We calculated the electron affinity, band gap and ionisation energy of 10 films with (110) faces that contain arsenic with HSE06. The calculations used VASP 6.6.1. The table gives the results. Before these calculations, all structures had been relaxed with PBE.

```
crystal       crystal structure                     film  electron affinity (eV)  band gap (eV)  ionisation energy (eV)
LiCdAs(110)        half-Heusler                    6.7 Å                   3.515          1.192                    4.71
RuOsAs4(110)               P2/m                    5.3 Å                   4.256          0.591                    4.85
In2BiAs(110)                  –  10 Å, As at the surface                   4.450          0.406                    4.86
In2SbAs(110)                  –   9 Å, As at the surface                   4.000          1.102                    5.10
InAs(110)           zinc blende                    8.7 Å                   3.895          1.397                    5.29
In2AsP(110)                   –   8 Å, As at the surface                   3.606          1.739                    5.35
MgSnAs2(110)              I-42d                    8.7 Å                   4.109          1.478                    5.59
BAs(110)            zinc blende                   10.2 Å                   4.427          1.190                    5.62
AlAs(110)           zinc blende                   16.2 Å                   4.071          1.727                    5.80
Al2AsP(110)                   –   8 Å, As at the surface                   4.063          1.889                    5.95
```

The ionisation energy ranges from 4.71 eV for LiCdAs(110) to 5.95 eV for Al2AsP(110). Crystals with a larger band gap tend to have a higher ionisation energy. Compare LiCdAs(110) with In2BiAs(110). The band gap of LiCdAs(110) is larger, at 1.192 eV against 0.406 eV. But its ionisation energy is lower, at 4.71 eV against 4.86 eV. InAs(110) and BAs(110) form another counterexample. The band gap of InAs(110) is larger (1.397 eV against 1.190 eV), while its ionisation energy is lower (5.29 eV against 5.62 eV).